### Calculated defect formation energy and outward shift of the neighbours of hydrogen vacancies

Calculated values of defect formation energy and outward shift of the neighbours for 9 hydrogen vacancies are collected in the table. All calculations used MACE-MPA-0+D3(BJ) and were run in MACE.

| crystal | crystal structure | defect | defect formation energy (eV) | mean outward shift of neighbours (Å) |
|---|---|---|---|---|
| Mg3H4O5 | P-3m1 | H vacancy (site 2 of 2), cell of 47 atoms | 2.3 | -0.234 |
| CdH2O2 | P-3m1 | H vacancy, cell of 29 atoms | 2.3 | -0.198 |
| Si3H | – | H vacancy, sheet, cell of 31 atoms | 0.9 | -0.147 |
| ZnCdH4O4 | P2/m | H vacancy (site 2 of 2), cell of 29 atoms | 1.8 | -0.014 |
| MgH2 | Pbcn | H vacancy, cell of 23 atoms | 1.2 | 0.008 |
| LiH | R-3m | H vacancy, −2.4% biaxial strain in the (111) plane, cell of 53 atoms | 1.5 | 0.079 |
| LiHO | – | H vacancy, sheet, cell of 23 atoms | 3.3 | 0.093 |
| CdGeH2O4 | Pm | H vacancy (site 2 of 2), cell of 31 atoms | 2.0 | 0.096 |
| KPH2SO3 | Cm | H vacancy, cell of 31 atoms | 1.6 | 0.193 |

Across the table, the outward shift of the neighbours varies without evident dependence on the defect formation energy. No crystal in the table exceeds the H vacancy in LiHO in defect formation energy, at 3.3 eV, and none falls below the H vacancy in Si3H, at 0.9 eV. Averaged over the 6 crystals that contain oxygen, the defect formation energy is 2.2 eV, against 1.2 eV for the rest. The defects carry no charge, and their energies assume exchange of atoms with the pure elements.